### Calculated lattice parameters a of crystals with the cubic Laves structure

Using VASP 6.6.1, the lattice parameters a were calculated at the PBE level for 15 crystals with the cubic Laves structure, and the values are summarised in the following table. The mean atomic mass is not a calculated quantity but follows directly from the chemical formula.

| crystal | a (Å) | mean atomic mass (u) |
|---|---|---|
| NaLi2 | 8.346 | 12.29 |
| Li2Bi | 8.037 | 74.29 |
| LiOs2 | 7.255 | 129.13 |
| Ga2Mo | 7.132 | 78.47 |
| Hf2Nb | 7.999 | 149.96 |
| Rb2Cd | 11.909 | 94.45 |
| RuOs2 | 7.165 | 160.51 |
| ZnGe2 | 7.901 | 70.21 |
| YZn2 | 7.742 | 73.22 |
| Os2Bi | 7.677 | 196.48 |
| Ca2Ti | 9.154 | 42.67 |
| LiHg2 | 8.411 | 136.04 |
| In2Fe | 8.242 | 95.16 |
| As2Se | 7.883 | 76.27 |
| PtTe2 | 8.610 | 150.09 |

We find no evident correlation between the lattice parameter a and the mean atomic mass across these crystals. A similar lattice parameter a does not imply a similar mean atomic mass: Li2Bi and Hf2Nb, at 8.037 Å and 7.999 Å, have mean atomic masses of 74.29 u and 149.96 u respectively.